We take 6 crystals that contain silicon and compare their longitudinal speed of sound, Poisson's ratio, transverse speed of sound and formation energy, calculated with PBEsol using GPAW.

\begin{tabular}{lrrrr}
\hline
crystal & longitudinal speed of sound (km/s) & Poisson's ratio & transverse speed of sound (km/s) & formation energy (eV/atom) \\
\hline
HfWSi (P3m1) & 4.18 & 0.397 & 1.7 & 0.027 \\
Ba2SrSi6 (P-3m1) & 5.17 & 0.232 & 3.1 & -0.411 \\
Ti3Ta3SiGe2 (P-62m) & 5.55 & 0.287 & 3.0 & -0.580 \\
CaLi4MgSi2 (R3m) & 5.60 & 0.238 & 3.3 & -0.237 \\
Mg6SiGeSn (Imm2) & 5.88 & 0.195 & 3.6 & -0.207 \\
Mg2Si (antifluorite) & 7.66 & 0.178 & 4.8 & -0.158 \\
\hline
\end{tabular}

HfWSi has the highest formation energy in the table, 0.027 eV/atom, while Ti3Ta3SiGe2 has the lowest, -0.580 eV/atom. There is no clear pattern between formation energy and transverse speed of sound across these crystals.